Computed formation energy, density and volume per atom of selected crystals of space group R3m

For 11 crystals of space group R3m, the formation energy, density and volume per atom given here were calculated with PET-OMAD-S, using UPET.

| crystal | formation energy (eV/atom) | density (g/cm³) | volume per atom (Å³) |
|---|---|---|---|
| LiBS2 | -0.5721 | 2.288 | 14.86 |
| ZrTaSiC | -0.6685 | 8.835 | 14.67 |
| CdSiSbP | 0.2155 | 4.875 | 24.97 |
| In7As2P5 | -0.1969 | 5.018 | 26.20 |
| Hf2NbN2 | -1.4898 | 12.129 | 13.09 |
| CdSnP2 | -0.0227 | 4.818 | 25.25 |
| Sc2B3N5 | -0.8760 | 3.632 | 8.80 |
| In7SbAs6 | -0.1696 | 5.600 | 29.12 |
| ZrHfCN | -1.5400 | 10.202 | 12.03 |
| Al2Ga3As5 | -0.3570 | 4.643 | 22.81 |
| Al4SbP3 | -0.4066 | 2.999 | 22.33 |

In general, a higher formation energy goes together with a larger volume per atom in this set, although the relation is not strict. The tendency does not hold for CdSiSbP and In7As2P5. With a formation energy of 0.2155 eV/atom, CdSiSbP exceeds In7As2P5 (-0.1969 eV/atom) in this respect, but its volume per atom of 24.97 Å³ is smaller than that of In7As2P5, which is 26.20 Å³.